## Computed effective electron mass, maximum zone-centre phonon frequency without LO shift and longitudinal speed of sound in crystals of space group Imm2 that contain selenium

The table below lists the effective electron mass, maximum zone-centre phonon frequency without LO shift and longitudinal speed of sound of 9 crystals of space group Imm2 that contain selenium, which I calculated with PBEsol in the unnamed code.

```
crystal	electron mass (mₑ)	max. phonon at Γ, no LO shift (cm⁻¹)	longitudinal speed of sound (km/s)
Zn3Te2Se	0.08	213.7	3.96
Zn4CdTe4Se	0.08	213.9	3.74
Zn4CdTeSe4	0.08	226.5	4.04
Cd3TeSeS	0.06	245.6	3.58
Zn3TeSeS	0.11	278.9	4.38
Zn5TeSe2S2	0.11	301.5	4.55
Mg2Zn2CdSe5	0.13	330.0	4.19
Mg4CdSe4S	0.19	341.3	4.44
Zn4BeTe2Se3	0.12	481.4	4.29
```

At one end of the range in maximum zone-centre phonon frequency without LO shift stands Zn4BeTe2Se3 with 481.4 cm⁻¹, at the other Zn3Te2Se with 213.7 cm⁻¹. Broadly, I see effective electron mass and maximum zone-centre phonon frequency without LO shift rising and falling together here, in the sense that a larger effective electron mass tends to come with a higher maximum zone-centre phonon frequency without LO shift. Compare Zn3Te2Se and Cd3TeSeS. The effective electron mass is 0.08 mₑ for Zn3Te2Se and 0.06 mₑ for Cd3TeSeS, the maximum zone-centre phonon frequency without LO shift 213.7 cm⁻¹ and 245.6 cm⁻¹. Here the crystal with the larger effective electron mass has the lower maximum zone-centre phonon frequency without LO shift, contrary to the trend.

Whether all of these crystals can actually be made is not something these calculations reveal, and some are known only on paper.